We calculated the density, mean nearest-neighbour distance and formation energy of 7 crystals of three elements with MACE-MPA-0 as implemented in MACE 0.3.16, and the table that follows reports the values obtained.

\begin{tabular}{lrrr}
\hline
crystal & density (g/cm³) & mean nearest-neighbour distance (Å) & formation energy (eV/atom) \\
\hline
In2Au2Pd (P-3m1) & 11.35 & 2.79 & -0.215 \\
Al2PN (Pmc2\_1) & 2.76 & 2.03 & -0.921 \\
Zr3SiO8 (P-4m2) & 5.29 & 1.99 & -3.024 \\
MgHfN2 (I-42d) & 6.72 & 2.08 & -1.358 \\
ZrMoP (P-62m) & 7.57 & 2.59 & -0.996 \\
TiSiO4 (P2\_1) & 1.86 & 1.66 & -3.044 \\
HfFeNi (P-4m2) & 11.54 & 2.58 & -0.402 \\
\hline
\end{tabular}

The density spans a range from 1.86 g/cm³ for TiSiO4 up to 11.54 g/cm³ for HfFeNi. A general tendency emerges from the data, in that a larger mean nearest-neighbour distance is usually found in crystals with a higher density. One pair that departs from this trend is Zr3SiO8 and Al2PN. Although the density of Zr3SiO8 is higher (5.29 g/cm³ compared with 2.76 g/cm³), its mean nearest-neighbour distance of 1.99 Å is smaller than the 2.03 Å found for Al2PN.